The maximum zone-centre phonon frequencies without LO shift of 12 crystals that contain antimony were determined by PET-OMAD-S calculations in UPET 0.3.1 and are presented below. The mean atomic mass listed in the table is derived from the composition rather than from the calculations.

```
crystal              max. phonon at Γ, no LO shift (cm⁻¹)  mean atomic mass (u)
Bi2Sb2P3Br3 (Cm)                                      330                  99.4
Ga3InSb3As (R3m)                                      218                  95.5
Ni3Sb (P6_3/mmc)                                      268                  74.5
Ga2In3SbN6 (P3m1)                                     645                  57.5
LiSb2 (Pa-3)                                          425                  83.5
In4SbP3 (P-43m)                                       297                  84.2
Al4SbAs2P (Pm)                                        411                  51.3
LiAgSb2 (P4/nmm)                                      214                  89.6
Ga4SbP3 (R3m)                                         360                  61.7
Al4SbAs2P (Pmm2)                                      409                  51.3
Al2In2SbAs2N (Pmm2)                                   460                  71.2
BSbN2 (P3m1)                                          828                  40.1
```

- The highest maximum zone-centre phonon frequency without LO shift in the table, 828 cm⁻¹, belongs to BSbN2, and the lowest, 214 cm⁻¹, to LiAgSb2.
- The mean atomic mass generally runs counter to the maximum zone-centre phonon frequency without LO shift, being lower in crystals whose maximum zone-centre phonon frequency without LO shift is higher.
- A counterexample is given by LiSb2 and Ga4SbP3. With a maximum zone-centre phonon frequency without LO shift of 425 cm⁻¹, LiSb2 exceeds Ga4SbP3 (360 cm⁻¹) in this respect, but its mean atomic mass, 83.5 u, is higher than the 61.7 u found for Ga4SbP3.
- A comparable exception arises for Al2In2SbAs2N and Al4SbAs2P (Pmm2). The higher maximum zone-centre phonon frequency without LO shift belongs to Al2In2SbAs2N (460 cm⁻¹, compared with 409 cm⁻¹ for Al4SbAs2P (Pmm2)), but the mean atomic mass of Al2In2SbAs2N, 71.2 u, is higher than that of Al4SbAs2P (Pmm2), 51.3 u.